**Crystals of space group P3m1: band gaps**

We calculated the band gaps of 19 crystals of space group P3m1 with HSEsol. The calculations were run in VASP. The results are in the table. The relaxation of the structures was done beforehand, with PBEsol. The mean atomic mass is not a calculated result. It follows from the formula.

```
crystal     band gap (eV)  mean atomic mass (u)
MgZn2SeS2            2.84                  49.7
GaAlSb2              1.15                  85.1
AlBN2                5.37                  16.5
Zn2HgTe2Se           0.53                 110.9
In2SbAs              0.00                 106.6
ScAlB2N4             3.05                  18.7
SiGe7                0.63                  67.1
Al3SbP2              0.78                  44.1
Mg2HgTe3             1.25                 105.3
MgCd2SeS2            1.97                  65.4
MgHg2SeS2            0.68                  94.8
Sc2InN3              2.68                  41.1
ZrSiC2               1.06                  35.8
Hg2SeS               0.00                 128.1
YSc2Ga3N6            1.73                  39.3
TiSi3O8              5.99                  21.7
GaInSb2              0.00                 107.0
Cd6TeSeS4            0.52                  84.1
ScCuS2               1.79                  43.2
```

We can follow one element down its group: MgZn2SeS2 2.84 eV, MgCd2SeS2 1.97 eV, MgHg2SeS2 0.68 eV. The band gap drops from each crystal to the next. Crystals with a higher mean atomic mass mostly have a smaller band gap. This is a trend, not a strict rule. MgZn2SeS2 does not fit the trend when compared with ZrSiC2. It has the higher mean atomic mass of the two (49.7 u and 35.8 u). However, its band gap is larger (2.84 eV and 1.06 eV). Mg2HgTe3 and SiGe7 are also an exception. Mg2HgTe3 has the higher mean atomic mass (105.3 u against 67.1 u), but its band gap is larger (1.25 eV against 0.63 eV).